## Table of density of states near the Fermi level, degree of spin polarisation near the Fermi level and net spin moment per atom for crystals of space group P3m1

Calculations with PBE in FLEUR MaX-R8.1 gave the density of states near the Fermi level, degree of spin polarisation near the Fermi level and net spin moment per atom shown here for 11 crystals of space group P3m1. All structures had been relaxed with PBEsol before these calculations. The mean atomic mass is not a calculated result. It follows from the chemical formula.

```
crystal    DOS within 0.2 eV of the Fermi level (states/eV per atom)  degree of spin polarisation (%)  net moment per atom (μB)  mean atomic mass (u)
FeNiPt                                                           0.9                               58                      1.25                   103
Mn2PI                                                            0.8                               40                      1.92                    67
Co2NiRu                                                          1.2                               29                      0.80                    69
Co3NiSiSn                                                        1.0                               34                      0.30                    64
Cu2PtRh                                                          1.0                               10                      0.11                   106
InCoNi                                                           1.0                               45                      0.38                    77
Fe3CoAu2                                                         1.2                               72                      1.62                   103
CoNiSn                                                           0.8                               22                      0.23                    79
Ni2CuIr3                                                         1.3                               14                      0.26                   126
Co3NiSiPb                                                        1.2                               44                      0.39                    78
Co3NiSiGe                                                        0.8                                8                      0.14                    56
```

Crystals with a higher degree of spin polarisation near the Fermi level tend to have a larger net spin moment per atom. An exception is FeNiPt: its degree of spin polarisation near the Fermi level is higher than that of Mn2PI (58 % against 40 %), but its net spin moment per atom is smaller (1.25 μB against 1.92 μB). The largest net spin moment per atom in the table belongs to Mn2PI (1.92 μB), the smallest net spin moment per atom to Cu2PtRh (0.11 μB). The series Co3NiSiGe 0.14 μB, Co3NiSiSn 0.30 μB, Co3NiSiPb 0.39 μB shows the net spin moment per atom rising at each step as the varied element moves down its group. Among the 8 crystals that contain nickel, the net spin moment per atom averages 0.47 μB. The other crystals average 1.22 μB.